Results on Fermi velocity and density of states near the Fermi level for crystals that contain titanium

For 12 crystals that contain titanium, Fermi velocity and density of states near the Fermi level were calculated with SIESTA at the PBEsol level, and the results are collected below. As input, the calculations used structures previously relaxed with r2SCAN. Unlike the other columns, the mean atomic mass comes from the formula and not from the calculations.

| crystal | structure | mean atomic mass (u) | mean Fermi velocity (×10⁵ m/s) | DOS within 0.2 eV of the Fermi level (states/eV per atom) |
|---|---|---|---|---|
| TiNbC2 | R-3m | 41.2 | 6.123 | 0.3 |
| Ti2CN | R-3m | 30.4 | 6.032 | 0.3 |
| HfTiSiC | R3m | 66.6 | 4.758 | 0.4 |
| TiVN2 | R-3m | 31.7 | 4.743 | 0.5 |
| TiAu | P4/nmm | 122.4 | 3.987 | 0.5 |
| TiMoN2 | P-3m1 | 43.0 | 3.316 | 0.3 |
| Ti2SiGe | Cmmm | 49.1 | 3.270 | 0.6 |
| TiAlNi2 | Heusler | 48.1 | 3.071 | 0.9 |
| TiRuCN | R3m | 43.7 | 2.546 | 0.6 |
| TiTaAlRu | P4mm | 89.2 | 2.456 | 1.1 |
| TiAl2Ag | P3m1 | 52.4 | 2.392 | 0.9 |
| TiCrSiC | R3m | 35.0 | 2.316 | 0.9 |

In general, the density of states near the Fermi level is lower where the Fermi velocity is higher, with some exceptions. The trend does not hold for HfTiSiC and TiMoN2. Although HfTiSiC has the higher Fermi velocity (4.758 ×10⁵ m/s against 3.316 ×10⁵ m/s), its density of states near the Fermi level is higher: 0.4 states/eV per atom against 0.3 states/eV per atom. Taking the 3 crystals that contain aluminium separately, their mean Fermi velocity is 2.640 ×10⁵ m/s, and that of the others 4.121 ×10⁵ m/s. The highest Fermi velocity in the table belongs to TiNbC2, at 6.123 ×10⁵ m/s, and the lowest to TiCrSiC, at 2.316 ×10⁵ m/s.